# Results for films with (0001) faces: surface energy, work function and density of states near the Fermi level

The following table holds results for 11 films with (0001) faces, namely their surface energy, work function and density of states near the Fermi level. These were computed with r2SCAN in the unnamed code.

| crystal | crystal structure | film | surface energy (J/m²) | work function (eV) | DOS within 0.2 eV of the Fermi level (states/eV per atom) |
|---|---|---|---|---|---|
| Ti(0001) | P6/mmm | 6.5 Å | 2.063 | 3.4 | 1.1 |
| Ti4Al3(0001) | P6_3/m | 6.7 Å | 1.900 | 4.4 | 1.1 |
| Co(0001) | hcp | 6.0 Å | 2.310 | 5.1 | 1.0 |
| InNi3(0001) | P6_3/mmc | 10.4 Å | 1.615 | 4.7 | 0.9 |
| Ti2O3(0001) | R-3c | 4.7 Å | 1.309 | 3.1 | 0.7 |
| ZrFe6Ge4(0001) | R-3m | 19.7 Å | 1.517 | 5.1 | 0.5 |
| Nb3S4(0001) | P6_3/m | 5.0 Å | 1.098 | 4.3 | 0.4 |
| Cu(0001) | hcp | 10.3 Å | 1.597 | 4.8 | 0.3 |
| Pt2Si3(0001) | P6_3/mmc | 12.1 Å | 1.267 | 4.3 | 0.3 |
| Ag3Au2(0001) | R-3m | 11.8 Å | 1.060 | 4.5 | 0.3 |
| Ag(0001) | P6_3/mmc | 11.8 Å | 0.885 | 4.5 | 0.3 |

In this table, a higher density of states near the Fermi level mostly goes along with a higher surface energy. One exception is Nb3S4(0001) compared with Cu(0001): its density of states near the Fermi level is higher, 0.4 states/eV per atom against 0.3 states/eV per atom, but its surface energy of 1.098 J/m² is lower than the 1.597 J/m² of Cu(0001).